The table below lists the Poisson's ratio, mean nearest-neighbour distance and shear modulus of 18 crystals that contain selenium, all calculated with PBEsol in VASP.

```
crystal	structure	Poisson's ratio	mean nearest-neighbour distance (Å)	shear modulus (GPa)
Be3CdSe3S	R3m	0.2922	2.237	35.7
Sn2Pb3Se3S2	R3m	0.2639	2.962	31.5
MgSe2O5	C2/c	0.2320	1.757	31.0
AlCuSe2	Pmn2_1	0.3286	2.357	26.0
ZnAlGaSe4	I-4	0.2478	2.416	25.7
Cd3Te2Se	P-3m1	0.3213	2.916	24.7
Zn3CdSe4	Cm	0.3288	2.466	23.3
Zn3CdSe4	P3m1	0.3285	2.465	23.3
Hg4TeSe3	Cmmm	0.3587	2.856	21.4
ZnCd3TeSe3	P3m1	0.3548	2.589	16.6
Mg3Se2S	Imm2	0.3581	2.490	16.1
Na4Ag4Te2SeS	I4mm	0.3182	2.830	15.7
Cd2HgSe2S	I-4m2	0.3724	2.591	15.3
Hg5Se4S	R3m	0.3744	2.626	14.5
In2Ag2TeSe3	C2	0.3720	2.627	14.3
HgSe	zinc blende	0.3740	2.661	14.2
Hg5TeSeS3	R3m	0.3777	2.592	14.0
K8TeSe3	Pm-3m	0.2868	3.335	8.2
```

No other crystal in the table reaches the shear modulus of Be3CdSe3S, 35.7 GPa, and none falls below that of K8TeSe3, 8.2 GPa. As a rule, though not without exceptions, the Poisson's ratio is lower where the shear modulus is higher. The rule does not hold for every pair. Hg4TeSe3 has a higher shear modulus than K8TeSe3 (21.4 GPa against 8.2 GPa), yet a higher Poisson's ratio (0.3587 against 0.2868). Splitting the table helps: the 7 entries that contain tellurium average 16.4 GPa in shear modulus, the remaining ones 23.3 GPa. Similar shear moduli, 26.0 GPa for AlCuSe2 and 25.7 GPa for ZnAlGaSe4, go here with clearly different Poisson's ratios, 0.3286 and 0.2478.